The table below lists the density of states near the Fermi level, minimum optical phonon frequency and lattice parameter a of 7 crystals of the NiAs type that contain sulfur, which I calculated with PBEsol in the unnamed code.

```json
[
  {"crystal": "VS", "DOS within 0.2 eV of the Fermi level (states/eV per atom)": 0.71, "min. optical phonon at Γ (cm⁻¹)": 208, "a (Å)": 3.1221},
  {"crystal": "TaS", "DOS within 0.2 eV of the Fermi level (states/eV per atom)": 0.60, "min. optical phonon at Γ (cm⁻¹)": 107, "a (Å)": 3.2202},
  {"crystal": "NbS", "DOS within 0.2 eV of the Fermi level (states/eV per atom)": 0.66, "min. optical phonon at Γ (cm⁻¹)": 155, "a (Å)": 3.2551},
  {"crystal": "CrS", "DOS within 0.2 eV of the Fermi level (states/eV per atom)": 0.74, "min. optical phonon at Γ (cm⁻¹)": 190, "a (Å)": 3.3517},
  {"crystal": "ZrS", "DOS within 0.2 eV of the Fermi level (states/eV per atom)": 0.39, "min. optical phonon at Γ (cm⁻¹)": 179, "a (Å)": 3.3568},
  {"crystal": "CuS", "DOS within 0.2 eV of the Fermi level (states/eV per atom)": 0.70, "min. optical phonon at Γ (cm⁻¹)": 90, "a (Å)": 3.5524},
  {"crystal": "PdS", "DOS within 0.2 eV of the Fermi level (states/eV per atom)": 0.48, "min. optical phonon at Γ (cm⁻¹)": 88, "a (Å)": 3.5830}
]
```

No crystal in the table exceeds PdS in lattice parameter a (3.5830 Å), and none falls below VS (3.1221 Å). Sorting the table by minimum optical phonon frequency puts most crystals in roughly the reverse order by lattice parameter a, so a higher minimum optical phonon frequency usually means a smaller lattice parameter a. I find that CrS and TaS break the tendency. CrS has the higher minimum optical phonon frequency (190 cm⁻¹ to 107 cm⁻¹), while its lattice parameter a, 3.3517 Å, is larger than that of TaS, 3.2202 Å. Along the series VS 3.1221 Å, NbS 3.2551 Å, TaS 3.2202 Å, only one element changes, moving down its group, but the lattice parameter a does not change in one direction throughout.